Calculated values of formation energy, minimum direct gap and effective electron mass follow for 15 crystals of three elements. Method: r2SCAN+rVV10. Program: VASP 6.6.1.

```
crystal      structure  formation energy (eV/atom)  minimum direct gap (eV)  electron mass (mₑ)
As2Te2S            R3m                       0.009                      0.7                0.10
Ge2Sb2S5         P-3m1                      -0.273                      0.5                0.24
Ga4As3P             Pc                      -0.450                      1.3                0.08
In2Ge2S5         P-3m1                      -0.539                      0.9                0.31
VCoSi     half-Heusler                      -0.546                      1.4                0.38
NbFeP     half-Heusler                      -0.645                      1.5                0.29
Al6AsN5            R32                      -0.862                      1.0                0.18
ScInTe3         Cmc2_1                      -0.916                      0.8                0.48
ZrPtS4            C2/m                      -1.082                      1.0                0.41
HfPtS4            P2/m                      -1.113                      1.2                0.45
AlBN2             Aem2                      -1.191                      3.9                0.52
Ge3SO6            Cmcm                      -1.275                      3.2                0.77
MgZrO3            P4mm                      -3.104                      3.0                0.45
Hf3TiO8          Pm-3m                      -3.709                      2.0                1.72
ZrHf3O8          P-4m2                      -3.921                      5.0                1.04
```

A higher formation energy tends to go with a smaller minimum direct gap, though not in every case. Ga4As3P goes against this. Its formation energy is higher than that of ScInTe3 (-0.450 eV/atom against -0.916 eV/atom), yet its minimum direct gap is larger (1.3 eV against 0.8 eV). The 4 crystals that contain oxygen have a mean minimum direct gap of 3.3 eV. The others average 1.3 eV.